## Calculated density, formation energy and mean nearest-neighbour distance of crystals that contain silver

For 14 crystals that contain silver we calculated the density, formation energy and mean nearest-neighbour distance with PBE, running VASP, and the results are summarised below.

| crystal | structure | density (g/cm³) | formation energy (eV/atom) | mean nearest-neighbour distance (Å) |
|---|---|---|---|---|
| V4Ag2O11 | C2/m | 4.645 | -1.938 | 1.793 |
| LiAgPtH2 | C2/c | 9.151 | -0.190 | 1.817 |
| Li4AgF5 | R-3m | 3.989 | -2.549 | 2.087 |
| YAgO3 | P6_3cm | 5.788 | -1.803 | 2.106 |
| CaYCuAgO5 | P4mm | 5.177 | -1.644 | 2.116 |
| MgAg6O4 | P6_3mc | 7.655 | -0.376 | 2.187 |
| Sc2AgS4 | I4/mmm | 3.528 | -0.740 | 2.339 |
| NaAgS | Pnma | 3.711 | -0.518 | 2.581 |
| Ag4Hg2BrCl5 | P3m1 | 4.697 | -0.397 | 2.662 |
| Ag4PtIr3 | P-6m2 | 15.548 | 0.277 | 2.754 |
| In2Ag8AuSb | Amm2 | 10.007 | -0.006 | 2.931 |
| MgAg4Sn | F-43m | 7.878 | -0.046 | 2.931 |
| NaAg4I5 | C2/m | 5.998 | -0.489 | 3.065 |
| AgSn2 | I4/mmm | 7.866 | 0.039 | 3.077 |

At the top end, Ag4PtIr3 reaches a formation energy of 0.277 eV/atom, and at the bottom end Li4AgF5 has -2.549 eV/atom. The density generally follows the formation energy: where one is higher, the other is usually higher. Compare Sc2AgS4 and V4Ag2O11: -0.740 eV/atom against -1.938 eV/atom for the formation energy, but 3.528 g/cm³ against 4.645 g/cm³ for the density, so the density of Sc2AgS4 is lower despite its higher formation energy. NaAgS and YAgO3 go against the tendency too. Although the formation energy of NaAgS (-0.518 eV/atom) is higher than that of YAgO3 (-1.803 eV/atom), the density of NaAgS (3.711 g/cm³) is lower than that of YAgO3 (5.788 g/cm³). The mean formation energy is -1.440 eV/atom for the 4 crystals that contain oxygen and -0.462 eV/atom for the others.

Volumes from PBE tend to be slightly larger than measured, which makes the densities slightly too low.